## Crystals that contain barium: densities of states near the Fermi level

The table lists the densities of states near the Fermi level of 7 crystals that contain barium, calculated with rSCAN in GPAW. Before these calculations, the structures were relaxed using PBE. Unlike the other columns, the mean atomic mass is fixed by the formula.

| crystal | structure | DOS within 0.2 eV of the Fermi level (states/eV per atom) | mean atomic mass (u) |
|---|---|---|---|
| BaYAs | I4/mmm | 0.92 | 100.4 |
| BaSrGa4 | Pmmm | 0.43 | 84.0 |
| BaZn2Ga2 | P4/nmm | 0.44 | 81.5 |
| BaCaGa4 | Pmmm | 0.43 | 76.0 |
| Ba2HfReO6 | P4/mmm | 0.26 | 73.5 |
| BaMgGa4 | Pmmm | 0.40 | 73.4 |
| BaSi2 | CdI2 type | 0.29 | 64.5 |

At the extremes of density of states near the Fermi level stand BaYAs with 0.92 states/eV per atom and Ba2HfReO6 with 0.26 states/eV per atom. The mean atomic mass mostly rises with the density of states near the Fermi level: a higher density of states near the Fermi level tends to come with a higher mean atomic mass. The trend fails for BaZn2Ga2 against BaSrGa4. With the higher density of states near the Fermi level (0.44 states/eV per atom against 0.43 states/eV per atom), BaZn2Ga2 has the lower mean atomic mass (81.5 u against 84.0 u).